Crystals of space group I4/mmm: density and volume per atom

Using UPET 0.3.1, the density and volume per atom were calculated at the PET-OMat-S level for 12 crystals of space group I4/mmm, and the values are summarised in the following table. The mean atomic mass given in the table is derived from the composition alone and is not a result of the calculations.

```
crystal,density (g/cm³),mean atomic mass (u),volume per atom (Å³)
Co3Pd2Pt2,13.6,111,13.6
Ti2Cd,6.2,69,18.5
CdCu2,9.0,80,14.8
Pt3W,20.6,192,15.5
CoIr2Si6,7.7,68,14.7
GdRu2Ge2,9.2,101,18.2
CaCu2Ge2,5.9,62,17.7
Ti2In,6.2,70,18.9
TiAu3,15.3,160,17.3
CeMn2Ge2,7.6,79,17.3
Mg4CuO5,4.2,24,9.6
Fe3Pd2,9.4,76,13.5
```

At 18.9 Å³, the volume per atom of Ti2In is the largest in the set. The smallest value, 9.6 Å³, belongs to Mg4CuO5. The data show no consistent trend linking the density to the volume per atom.

In g/cm³, the density is 1.6605 times the ratio of the mean atomic mass in u to the volume per atom in Å³. Crystals that contain titanium, of which there are 3, show a mean volume per atom of 18.2 Å³, against 15.0 Å³ for the rest of the table.